Crystals that contain yttrium: calculated density, Fermi velocity and density of states near the Fermi level

Calculated with AM05 in VASP, the density, Fermi velocity and density of states near the Fermi level of 9 crystals that contain yttrium are collected in the table below.

```
crystal	structure	density (g/cm³)	mean Fermi velocity (×10⁵ m/s)	DOS within 0.2 eV of the Fermi level (states/eV per atom)
YNi3	Cu3Au type	8.1	2.24	1.0
YPd3	Cu3Au type	10.2	4.05	0.6
YPt3	Cu3Au type	16.8	4.15	0.7
YAu	CsCl type	10.6	5.99	0.6
YGa2	P6/mmm	6.3	6.35	0.4
YBi	rock salt	8.1	7.49	0.2
YAl3	Cu3Au type	3.8	7.88	0.3
YSe	rock salt	6.0	8.48	0.5
YS	rock salt	4.9	8.92	0.4
```

Where Fermi velocity is higher, density is usually lower. Against the tendency, YAu shows a higher Fermi velocity than YNi3 (5.99 ×10⁵ m/s vs. 2.24 ×10⁵ m/s), while its density is higher (10.6 g/cm³ vs. 8.1 g/cm³). Density ranges from 3.8 g/cm³ for YAl3 up to 16.8 g/cm³ for YPt3.